## Crystals of space group R3m that contain phosphorus: estimated Vickers hardness and elastic constant C12

For 16 crystals of space group R3m that contain phosphorus, estimated Vickers hardness and elastic constant C12 were calculated with MACE-MPA-0 using MACE 0.3.16. The results are listed below.

| crystal | estimated Vickers hardness (GPa) | C12 (GPa) |
|---|---|---|
| Ga7As3P4 | 6.0 | 49.2 |
| Al2PN | 8.0 | 76.6 |
| In8As4P3N | 3.6 | 43.5 |
| Ga4InSbP4 | 5.0 | 40.8 |
| GaBP2 | 7.0 | 54.5 |
| AlIn4As3P2 | 3.8 | 46.8 |
| Al2Ga3SbP4 | 5.4 | 49.5 |
| Al4SbAs2P | 5.0 | 52.3 |
| In5AsP3N | 4.0 | 50.2 |
| Al8SbP7 | 6.0 | 61.8 |
| Ga8As4P3N | 5.5 | 48.5 |
| AlGaPN | 6.5 | 58.5 |
| Al3Ga2AsP4 | 6.3 | 61.9 |
| Al4AsP3 | 6.3 | 65.3 |
| Al3B2As3P2 | 5.5 | 56.8 |
| Al8As4P3N | 5.1 | 64.2 |

The highest elastic constant C12 in the table belongs to Al2PN at 76.6 GPa, the lowest to Ga4InSbP4 at 40.8 GPa. Crystals with a higher estimated Vickers hardness mostly have a higher elastic constant C12 as well. An exception: GaBP2 has an estimated Vickers hardness of 7.0 GPa against 5.1 GPa for Al8As4P3N, so the higher value, but an elastic constant C12 of 54.5 GPa against 64.2 GPa, which is lower.